Worked example with crystals that contain potassium and their volume per atom, density, band gap and formation energy

Each row of the table below is one of 15 crystals that contain potassium. The columns give the volume per atom, density, band gap and formation energy, which we calculated with PBE+D3(BJ) in GPAW.

```
crystal             volume per atom (Å³)  density (g/cm³)  band gap (eV)  formation energy (eV/atom)
KZn2Al2 (I4/mmm)                  21.372              3.5           0.00                       0.151
K4Ga4Se7S (P3m1)                  29.355              3.6           0.00                      -0.131
KPb2 (cubic Laves)                34.755              7.2           0.00                      -0.161
K2SrH2Br2 (P4/mmm)                31.259              2.5           2.96                      -1.223
KBi2 (cubic Laves)                35.217              7.2           0.00                      -0.301
K2CaH2Br2 (P4/mmm)                27.796              2.4           3.53                      -1.259
K2Al2Se3S (P3m1)                  27.097              3.1           0.00                      -0.887
K2CaH2I2 (P4/mmm)                 31.593              2.8           3.48                      -1.113
KH (rock salt)                    21.603              1.5           3.45                      -0.268
KZn2 (cubic Laves)                22.982              4.1           0.00                       0.156
K2ZnH2Br2 (P4/mmm)                22.770              3.2           0.81                      -0.833
K2Sn2O3 (R-3m)                    21.181              4.1           1.07                      -1.517
K2CdH2Br2 (P4/mmm)                24.738              3.4           0.40                      -0.884
KGaSeS (P3m1)                     28.672              3.2           0.00                      -0.213
K2CaH2Cl2 (P4/mmm)                25.375              1.8           3.50                      -1.351
```

In the series K2CaH2Cl2 3.50 eV, K2CaH2Br2 3.53 eV, K2CaH2I2 3.48 eV, only one element changed, each time to the next one down the same group. The band gap did not change in one direction throughout. As a rule, a higher formation energy went along with a smaller band gap in this table. The rule was a tendency, and it had exceptions. Not all crystals followed this. Compared with K2Al2Se3S, KH had a higher formation energy, -0.268 eV/atom against -0.887 eV/atom, and still a larger band gap, 3.45 eV against 0.00 eV. We found a further exception when we compared K2CaH2I2 with K2Sn2O3. The formation energy of K2CaH2I2 was higher, at -1.113 eV/atom against -1.517 eV/atom, while its band gap was larger, at 3.48 eV against 1.07 eV.